**Values of density and volume per atom across crystals that contain germanium**

We ran PBEsol calculations in VASP on 13 crystals that contain germanium and collected their density and volume per atom in the table below. The mean atomic mass column is taken from the formula, not from any of the runs.

| crystal | mean atomic mass (u) | density (g/cm³) | volume per atom (Å³) |
|---|---|---|---|
| HfSiGe2O8 (P3m1) | 40.0 | 3.033 | 21.9 |
| MgBe3Ge4P8 (C2) | 36.9 | 3.325 | 18.4 |
| Mg4ZrGeO8 (I-4) | 27.8 | 3.563 | 13.0 |
| Si5GeN8 (Pm) | 23.2 | 3.580 | 10.8 |
| GeTe (zinc blende) | 100.1 | 4.566 | 36.4 |
| SiGe2Sb4 (P2_1/m) | 94.3 | 4.911 | 31.9 |
| Ni2Si3Ge (Pn-3m) | 45.7 | 5.573 | 13.6 |
| ScNbSiGe (Pmc2_1) | 59.6 | 5.989 | 16.5 |
| TaVSi3Ge (P4mm) | 64.8 | 7.731 | 13.9 |
| Zr2TaGe6 (C222) | 88.8 | 8.694 | 17.0 |
| Hf2GePbO6 (P4/mmm) | 73.3 | 8.957 | 13.6 |
| TiPt7Si5Ge3 (Pm) | 110.7 | 11.915 | 15.4 |
| PdIr3Si3Ge (Pm) | 105.0 | 11.978 | 14.6 |

- If you sort by density, you will see the mean atomic mass climb along with it for most of the crystals, though not for every one.
- An exception to watch for is TaVSi3Ge. Its density of 7.731 g/cm³ is above the 4.566 g/cm³ of GeTe, and still its mean atomic mass (64.8 u) is lower than that of GeTe (100.1 u).
- It may look odd that GeTe is less dense than TaVSi3Ge while its atoms are heavier. The explanation is the volume per atom: 36.4 Å³ for GeTe against 13.9 Å³ for TaVSi3Ge. Since density is mean atomic mass over volume per atom, the extra room more than makes up for the heavier atoms.
- The density ranges from 3.033 g/cm³ for HfSiGe2O8 up to 11.978 g/cm³ for PdIr3Si3Ge.